For 9 crystals of space group C2/m that contain oxygen, I give the band gaps below. These are calculated values, obtained with r2SCAN as implemented in VASP 6.6.1. Before these calculations, all structures were relaxed with PBEsol. The mean atomic mass needs no calculation. It is fixed by the formula.

| crystal | band gap (eV) | mean atomic mass (u) |
|---|---|---|
| Al3Cu2AgO6 | 2.1 | 34.33 |
| Sr2MgTeO6 | 3.4 | 42.31 |
| Li5SbO5 | 3.7 | 21.50 |
| AlCo2AuO4 | 0.0 | 50.73 |
| Hf3VO8 | 0.4 | 59.53 |
| Cr3SnO8 | 0.0 | 33.56 |
| Ba2LaNbO6 | 3.6 | 60.25 |
| Hf4SnO10 | 3.3 | 66.18 |
| Zr3HfO8 | 4.2 | 48.35 |

In this table, the mean atomic mass and the band gap show no clear relation. Hf3VO8 and Ba2LaNbO6 share almost the same mean atomic mass, at 59.53 u and 60.25 u, but their band gap differs, 0.4 eV for Hf3VO8 and 3.6 eV for Ba2LaNbO6.